Here you will find calculated values of the distance to the site's neighbours, change in volume per atom and substitution energy for 14 indium-doped crystals that contain silicon. The calculations were done with PBEsol in VASP.

\begin{tabular}{lrrrrr}
\hline
crystal & crystal structure & defect & mean distance to neighbours (Å) & change in volume (\%) & substitution energy (eV) \\
\hline
Zr3TiSi4 & Pm & In-doped, cell of 32 atoms & 2.78 & 1.923 & 1.98 \\
Ru4Si3Ge & R3 & In-doped, cell of 32 atoms & 2.78 & 1.415 & 1.60 \\
CoSi & P2\_13 & In-doped, cell of 32 atoms & 2.62 & 2.847 & 2.79 \\
ScAuSi & P-6m2 & In-doped, cell of 24 atoms & 2.61 & 1.610 & 1.99 \\
Si2Ge3Sn & Cm & In-doped, cell of 24 atoms & 2.56 & -0.421 & 0.34 \\
Si7Ge & R3m & In-doped, cell of 32 atoms & 2.54 & 1.661 & 1.16 \\
Si & diamond & In-doped, cell of 54 atoms & 2.51 & 1.032 & 1.44 \\
HfSiC2 & P3m1 & In-doped, cell of 36 atoms & 2.24 & 2.360 & 2.55 \\
CdSiTeC & R3m & In-doped, cell of 28 atoms & 2.22 & 0.130 & -0.69 \\
Si5SnC6 & Cm & In-doped, cell of 36 atoms & 2.17 & 2.421 & 3.31 \\
Ge2SiN4 & spinel & In-doped, cell of 28 atoms & 2.15 & 3.040 & 2.94 \\
SiGeO4 & C222\_1 & In-doped, cell of 24 atoms & 2.02 & 5.396 & 3.52 \\
Si3N4 & P6\_3/m & In-doped, cell of 28 atoms & 2.02 & 4.802 & 5.93 \\
ScTaSi2O8 & I-4m2 & In-doped, cell of 36 atoms & 1.95 & 5.132 & 8.33 \\
\hline
\end{tabular}

- Of all crystals in the table, In-doped SiGeO4 has the largest change in volume per atom (5.396 %) and In-doped Si2Ge3Sn the smallest (−0.421 %).
- Crystals with a higher substitution energy mostly have a larger change in volume per atom as well, though not in every case.
- In-doped Ru4Si3Ge and In-doped Si7Ge go against this tendency. The substitution energy of In-doped Ru4Si3Ge (1.60 eV) is higher than that of In-doped Si7Ge (1.16 eV), yet its change in volume per atom (1.415 %) is smaller than the change in volume per atom of In-doped Si7Ge (1.661 %).

The defects are neutral, and their energies are for atoms exchanged with the pure elements.